Crystals that contain cadmium, calculated maximum zone-centre phonon frequency without LO shift, volume per atom, bulk modulus and Young's modulus

Calculated values (MACE-MPA-0+D3(BJ), MACE 0.3.16) of the maximum zone-centre phonon frequency without LO shift, volume per atom, bulk modulus and Young's modulus are tabulated for 11 crystals that contain cadmium.

| crystal | structure | max. phonon at Γ, no LO shift (cm⁻¹) | volume per atom (Å³) | bulk modulus (GPa) | Young's modulus (GPa) |
|---|---|---|---|---|---|
| CaMg2ZnCd2Se6 | Cm | 292.3 | 27.78 | 46 | 30.02 |
| Mg2CdSeS2 | Cmc2_1 | 337.1 | 24.53 | 53 | 41.42 |
| Zn3BeCd4S8 | Pm | 507.0 | 21.38 | 66 | 59.64 |
| MgZnCdSe3 | P3m1 | 309.2 | 25.86 | 51 | 43.80 |
| ZnGa4CdO8 | F-43m | 718.7 | 11.14 | 165 | 161.24 |
| Cd4HgSe5 | Cm | 178.2 | 29.10 | 44 | 30.22 |
| Mg3Zn4CdO8 | Pm | 589.1 | 12.50 | 124 | 99.00 |
| Ga4CdSb4S | R3m | 305.3 | 28.06 | 54 | 58.87 |
| MgZn2CdTe4 | Pm | 257.6 | 31.38 | 45 | 41.34 |
| Zn3CdO4 | R3m | 567.7 | 13.15 | 120 | 83.91 |
| MgZn2CdO4 | Amm2 | 565.0 | 13.71 | 102 | 65.96 |

The volume per atom ranges from 11.14 Å³ for ZnGa4CdO8 to 31.38 Å³ for MgZn2CdTe4. Where the volume per atom is larger, the maximum zone-centre phonon frequency without LO shift is mostly lower. An exception is Ga4CdSb4S: its volume per atom is larger than that of CaMg2ZnCd2Se6 (28.06 Å³ against 27.78 Å³), yet its maximum zone-centre phonon frequency without LO shift is higher (305.3 cm⁻¹ against 292.3 cm⁻¹). Averaged over the 4 crystals that contain oxygen, the volume per atom is 12.62 Å³. Over the remaining crystals it is 26.87 Å³.